Calculated band gaps for crystals that contain nitrogen

The band gaps of 18 crystals that contain nitrogen were computed at the LDA level with Quantum ESPRESSO. The table below collects the results. The crystal structures had been relaxed with PBE before these calculations. Mean atomic masses were taken from the formulas and did not come from the calculations.

```
crystal,structure,band gap (eV),mean atomic mass (u)
ScGaInN3,Imm2,1.003,45
Hf4N3,I4/mmm,0.000,108
YSc5N6,C2/m,0.000,33
GaAl3N4,P3m1,3.229,26
Si3Ge3N8,C2,2.725,30
LaIn2N3,P-3m1,0.181,68
GaAlN2,Pmn2_1,2.785,31
GaIn5As2N4,Cm,0.000,71
Si2GeSn3N8,Pm,0.981,43
YAl3N4,P3m1,2.289,28
Sc2AlIn3N6,Cm,1.107,45
YSc2InN4,I-4m2,0.698,44
ZrHfNb3CN4,Imm2,0.000,62
MoN,WC type,0.000,55
YSc2Al3N6,C2/m,0.734,29
YSc2GaN4,I-4m2,0.566,38
HfTi2Cr2N5,R3m,0.000,45
B3Sb2N,P3m1,0.000,48
```

- As a tendency, the band gap was smaller for crystals with a higher mean atomic mass.
- One exception was ScGaInN3: its mean atomic mass was higher than that of YSc5N6 (45 u against 33 u), yet its band gap was larger (1.003 eV against 0.000 eV).
- Averaged over the 5 crystals that contain aluminium, the band gap was 2.029 eV. For the remaining crystals the mean was 0.473 eV.